The values in the table were not taken from experiment but calculated with PBE+U in VASP: they gave the net spin moment per atom and volume per atom of 8 crystals of space group Pmc2_1. The column for mean atomic mass did not come from the calculations. It was worked out from the formula.

```
crystal,net moment per atom (μB),mean atomic mass (u),volume per atom (Å³)
Eu2Zn3Ge,2.391,95.45,23.02
LaLuCr2O6,0.000,51.39,11.65
NaCrF5,0.000,24.28,14.70
CaCr2CdO6,0.400,35.25,10.93
Eu2Zn3Si,2.396,88.02,22.35
MnFeP2O8,0.000,25.06,11.97
Eu2Zn3Sn,2.393,103.13,24.90
K2EuZnSb2,1.165,89.84,32.80
```

On the whole, the net spin moment per atom was larger where the mean atomic mass was higher. One exception was Eu2Zn3Ge. Its mean atomic mass of 95.45 u was higher than the 88.02 u of Eu2Zn3Si, but its net spin moment per atom of 2.391 μB was smaller than the 2.396 μB of Eu2Zn3Si.